Films that contain lanthanum: mean nearest-neighbour distance and surface energy from calculation

For 9 films that contain lanthanum, the mean nearest-neighbour distance and surface energy were calculated with PBEsol in VASP, and the table gathers the results.

| crystal | crystal structure | film | mean nearest-neighbour distance (Å) | surface energy (J/m²) |
|---|---|---|---|---|
| La2BiSb(11-20) | R-3m | 9.2 Å | 3.15 | 0.99 |
| LaLuCO(11-20) | R3m | 7.1 Å | 2.23 | 1.35 |
| LaAlO3(11-20) | R-3c | 8.0 Å | 1.96 | 1.41 |
| LaTe(001) | rock salt | 16.0 Å | 3.14 | 0.45 |
| LaCu2Si2(100) | I4/mmm | 8.2 Å | 2.50 | 1.64 |
| LaPd2Sb2(100) | P4/nmm | 7.0 Å | 2.74 | 0.94 |
| LaGaO3(11-20) | R-3c | 5.5 Å | 2.00 | 0.98 |
| LaNiBN(100) | P4/nmm | 3.7 Å | 1.83 | 1.65 |
| LaCl3(0001) | P6_3/m | 4.3 Å | 2.77 | 0.18 |

Across the table, surface energies run from 0.18 J/m² for LaCl3(0001) to 1.65 J/m² for LaNiBN(100). As a rule, though not without exceptions, the mean nearest-neighbour distance is smaller where the surface energy is higher. One pair that goes against it is La2BiSb(11-20) and LaPd2Sb2(100). Although La2BiSb(11-20) has the higher surface energy, 0.99 J/m² compared with 0.94 J/m², its mean nearest-neighbour distance of 3.15 Å is larger than the 2.74 Å of LaPd2Sb2(100).